## Change in volume per atom and distance to the site's neighbours of point defects in crystals that contain arsenic, computed values

The table below lists the change in volume per atom and distance to the site's neighbours of 12 point defects in crystals that contain arsenic, all calculated with PBE in VASP.

| crystal | crystal structure | defect | change in volume (%) | mean distance to neighbours (Å) |
|---|---|---|---|---|
| Ga2In3As2P3 | Cm | Si-doped, cell of 30 atoms | 0.4 | 2.52 |
| In2AsN | Pmn2_1 | 25% S, +2.4% biaxial strain in the (001) plane | −0.2 | 2.68 |
| Ga2In4As4PN | C222 | 25% S | 0.3 | 2.58 |
| AlGaSbAs | Pmm2 | 25% Fe | −1.6 | 2.51 |
| Ga2AsP | R3m | 12.5% Si | 0.6 | 2.40 |
| InAs | zinc blende | 6.25% Mg | −0.6 | 2.63 |
| AlGaIn2As4 | Pmm2 | Zn-doped, cell of 32 atoms | −0.1 | 2.50 |
| Al2Ga3Sb3As2 | R3m | 11.1% Ge | 0.9 | 2.70 |
| Ga6AsP5 | Pm | Al-doped, cell of 24 atoms | 0.0 | 2.40 |
| Al2Ga2BiAs3 | Pm | P-doped, cell of 32 atoms | −0.8 | 2.45 |
| GaAlAs2 | P3m1 | Sn-doped, cell of 36 atoms | 1.6 | 2.64 |
| Mg2CdAs2 | P-4m2 | 8.33% Ag | −0.1 | 3.12 |

The change in volume per atom ranges from −1.6 % for AlGaSbAs with 25% Fe up to 1.6 % for Sn-doped GaAlAs2. The values give no clear sign that the distance to the site's neighbours depends on the change in volume per atom here.